**Worked example: distance to the site's neighbours and change in volume per atom of point defects in crystals that contain oxygen**

For this exercise, 13 point defects in crystals that contain oxygen were calculated with CHGNet 0.3.0+D3(BJ) in the chgnet package, and the table gives their distance to the site's neighbours and change in volume per atom.

```
crystal    crystal structure                                                                defect  mean distance to neighbours (Å)  change in volume (%)
Y2O3                    R-3c                                            Ti-doped, cell of 30 atoms                           2.0774                 −3.54
KNbO3                     Pm  Re-doped, +2.25% biaxial strain in the (001) plane, cell of 30 atoms                           1.9638                 −1.68
MgTiO3                   R-3                                            Al-doped, cell of 40 atoms                           1.9484                 −1.28
LaYTa2O8                  P2                                            Nb-doped, cell of 24 atoms                           2.0556                 −0.06
Sr3Ti2O7              I4/mmm                                            Ga-doped, cell of 48 atoms                           1.9921                 −0.05
PbO2                    Pa-3                                             N-doped, cell of 48 atoms                           2.2624                  0.08
ZnCdO2                  P3m1                                                               4.17% N                           1.9984                  0.13
NbCl3O               P-42_1m                                                               12.5% N                           1.8174                  0.43
Sr2NiTeO6               I4/m                                            La-doped, cell of 50 atoms                           2.6057                  0.53
MgZnO2                  P3m1                                             N-doped, cell of 32 atoms                           2.0085                  0.62
ScTaO4                I4_1md                                            Zr-doped, cell of 36 atoms                           2.1112                  1.28
Rb2Sn2O3                R-3m                                                              12.5% Bi                           2.0924                  1.97
ZrHfSi2O8                 Cm                                             V-doped, cell of 36 atoms                           1.9575                  2.31
```

Of the crystals in the table, La-doped Sr2NiTeO6 has the largest distance to the site's neighbours, 2.6057 Å, and NbCl3O with 12.5% N the smallest, 1.8174 Å. Knowing the change in volume per atom of a crystal here tells us little about its distance to the site's neighbours.